### Maximum shift of a host atom and maximum gap near the Fermi level of point defects in crystals that contain selenium

The following 18 point defects in crystals that contain selenium were calculated with r2SCAN+D3(BJ) in VASP 6.6.1, and the table reports their maximum shift of a host atom and maximum gap near the Fermi level.

\begin{tabular}{lrrrr}
\hline
crystal & crystal structure & defect & max. shift of a host atom (Å) & max. gap near the Fermi level (eV) \\
\hline
W3MoSe5S3 & P3m1 & S vacancy (site 2 of 3), cell of 35 atoms & 0.05 & 0.23 \\
Sb6Te8Se & Cm & Se-on-Sb antisite (site 2 of 4), cell of 30 atoms & 0.48 & 0.25 \\
Mo4SeS7 & P3m1 & S vacancy (site 5 of 7), cell of 35 atoms & 0.08 & 0.29 \\
WMo3Se8 & P-6m2 & Se vacancy (site 3 of 4), cell of 35 atoms & 0.06 & 0.32 \\
TiSnSeS3 & P3m1 & Ti vacancy (next to 3 S and 3 Se), cell of 35 atoms & 0.99 & 0.32 \\
BiSb3Te3Se3 & R3m & Se vacancy (next to 6 Sb), cell of 29 atoms & 0.40 & 0.39 \\
Sn2SeS3 & P3m1 & Se vacancy, cell of 23 atoms & 0.62 & 0.42 \\
Ga2TeSe & P-6m2 & Se interstitial, cell of 33 atoms & 0.88 & 0.48 \\
Ga8Te4Se3S & P3m1 & S-on-Te antisite (site 3 of 4), cell of 48 atoms & 0.14 & 0.61 \\
Zr2HfSe3S3 & P3m1 & Zr vacancy (site 1 of 2), cell of 35 atoms & 1.12 & 0.84 \\
Ga2SeS & R3m & Ga-on-S antisite, cell of 28 atoms & 0.20 & 0.89 \\
As2Se3 & C2/m & Se vacancy (site 1 of 3), cell of 29 atoms & 0.63 & 0.92 \\
Sb2Se3 & Pnma & Sb vacancy (6-fold site), cell of 39 atoms & 0.39 & 0.93 \\
ZrHfSe2S2 & Pm & S-on-Se antisite (next to 2 Hf and 1 Zr), cell of 24 atoms & 0.03 & 1.00 \\
WMoSe4 & P-3m1 & W-on-Mo antisite, cell of 36 atoms & 0.00 & 1.03 \\
ZrSeS & P3m1 & F interstitial, cell of 28 atoms & 0.89 & 1.08 \\
HfSn2SeS5 & P3m1 & S-on-Se antisite, cell of 36 atoms & 0.03 & 1.24 \\
ZrHf2Se2S4 & C2/m & Se-on-Hf antisite, cell of 27 atoms & 0.09 & 1.27 \\
\hline
\end{tabular}

The maximum shift of a host atom is largest for the Zr vacancy in Zr2HfSe3S3 and smallest for the W-on-Mo antisite in WMoSe4, with values of 1.12 Å and 0.00 Å respectively. No clear relation between the maximum gap near the Fermi level and the maximum shift of a host atom is apparent in this table. Averaged over the 4 crystals that contain molybdenum, the maximum shift of a host atom is 0.05 Å. The remaining crystals average 0.49 Å.